The table lists the formation energy and band gap of 7 crystals of space group P4/nmm that contain tellurium, calculated with PBEsol in Quantum ESPRESSO. The column of mean atomic mass is derived from the formula alone. Band gaps calculated with PBEsol are usually smaller than measured values.

```
crystal	formation energy (eV/atom)	band gap (eV)	mean atomic mass (u)
YTeF	-2.5872	0.32	78.5
LaSbTe	-1.2904	0.00	129.4
NaLiTe	-0.9849	2.29	52.5
KNaTe	-0.9757	1.98	63.2
KAgTe	-0.5861	0.73	91.5
KCuTe	-0.4790	0.67	76.7
LiAgTe	-0.4450	0.00	80.8
```

A higher mean atomic mass mostly goes with a smaller band gap. The trend does not hold for KAgTe and YTeF. Although the mean atomic mass of KAgTe is higher (91.5 u versus 78.5 u), its band gap, 0.73 eV, is larger than that of YTeF, 0.32 eV.